### Median optical transition energy, extinction coefficient at 193 nm and density of crystals that contain cadmium

The table covers 10 crystals that contain cadmium. Their median optical transition energy, extinction coefficient at 193 nm and density were not measured but calculated, using PBEsol as implemented in VASP.

| crystal | median optical transition energy (eV) | extinction coefficient at 193 nm | density (g/cm³) |
|---|---|---|---|
| CdSiP2 (P-4m2) | 3.988 | 2.6 | 4.0 |
| ZnCdC2N4 (P-3m1) | 6.509 | 1.4 | 4.5 |
| RbCdF3 (cubic perovskite) | 13.020 | 0.5 | 4.9 |
| Mg4ZnCdO6 (P-3m1) | 9.033 | 0.5 | 5.1 |
| CsCdF3 (cubic perovskite) | 12.553 | 0.5 | 5.6 |
| CdCu2SiTe4 (I-4) | 2.891 | 2.3 | 5.9 |
| CdCu2SiTe4 (Ama2) | 2.834 | 2.2 | 5.9 |
| CdS (rock salt) | 4.379 | 2.0 | 6.1 |
| Ba3CdO4 (Amm2) | 6.169 | 0.9 | 6.2 |
| CdTe (P3_121) | 3.147 | 2.0 | 6.6 |

- Of the crystals in the table, 3 contain silicon. Their mean extinction coefficient at 193 nm was 2.4, against 1.1 for the others.
- In most pairs of crystals, the one with the higher extinction coefficient at 193 nm had the lower median optical transition energy.
- An example that did not follow was CdSiP2 against CdCu2SiTe4 (Ama2). The extinction coefficient at 193 nm was 2.6 for CdSiP2 and 2.2 for CdCu2SiTe4 (Ama2), yet the median optical transition energy of CdSiP2 (3.988 eV) was higher than that of CdCu2SiTe4 (Ama2) (2.834 eV).